# Table of computed elastic constant C33 and formation energy for crystals of space group P-6m2

The table lists the elastic constant C33 and formation energy of 10 crystals of space group P-6m2. We calculate all values with PET-OMat-S in UPET.

```
crystal    C33 (GPa)  formation energy (eV/atom)
Ni2Cu3Ag3      207.1                        0.27
NiRh5          375.2                        0.06
CdNi2Pb        155.5                        0.04
CoCuSn2        138.7                       −0.02
VCo2Ir2Ge      371.6                       −0.08
Pd3Ge2         171.5                       −0.33
K3Na3Bi2        25.9                       −0.33
LiZr4AlC2       72.2                       −0.53
TaNb4C2N3      688.0                       −0.80
HfTaNb2N4      569.3                       −1.25
```

Of all entries, Ni2Cu3Ag3 shows the highest formation energy, at 0.27 eV/atom, while HfTaNb2N4 shows the lowest formation energy, at −1.25 eV/atom. No systematic connection between elastic constant C33 and formation energy appears in these data.